Cadmium vacancies: calculated defect formation energy and maximum gap near the Fermi level

The table below lists the defect formation energy and maximum gap near the Fermi level of 8 cadmium vacancies, calculated with PBEsol in VASP.

```
crystal     crystal structure                                                                 defect  defect formation energy (eV)  max. gap near the Fermi level (eV)
CdHClO                 P6_3mc                                           Cd vacancy, cell of 31 atoms                           5.7                                 2.6
Cd4Se3S                  P3m1                             Cd vacancy (site 3 of 4), cell of 31 atoms                           3.2                                 0.7
CdCu2SiSe4                I-4                                           Cd vacancy, cell of 31 atoms                           1.5                                 0.6
Cd3Te2Se                   Pm                             Cd vacancy (site 6 of 6), cell of 23 atoms                           2.6                                 0.7
CdGeH2O4                   Pm                                           Cd vacancy, cell of 31 atoms                           4.5                                 2.1
ZnCdTe2                 P-4m2                                           Cd vacancy, cell of 31 atoms                           2.3                                 0.9
Cd2TeSe                  C222  Cd vacancy, −3.6% biaxial strain in the (110) plane, cell of 31 atoms                           2.4                                 0.5
MgCd2AsP                 P3m1              Cd vacancy (next to 3 As, 3 Cd and 1 P), cell of 29 atoms                           1.1                                 0.2
```

By and large, maximum gap near the Fermi level increases along with defect formation energy across these crystals. Against the tendency, the Cd vacancy in Cd4Se3S shows a higher defect formation energy than the Cd vacancy in ZnCdTe2 (3.2 eV vs. 2.3 eV), while its maximum gap near the Fermi level is smaller (0.7 eV vs. 0.9 eV).

Energies are for neutral defects, with the pure elements as the source and sink of atoms.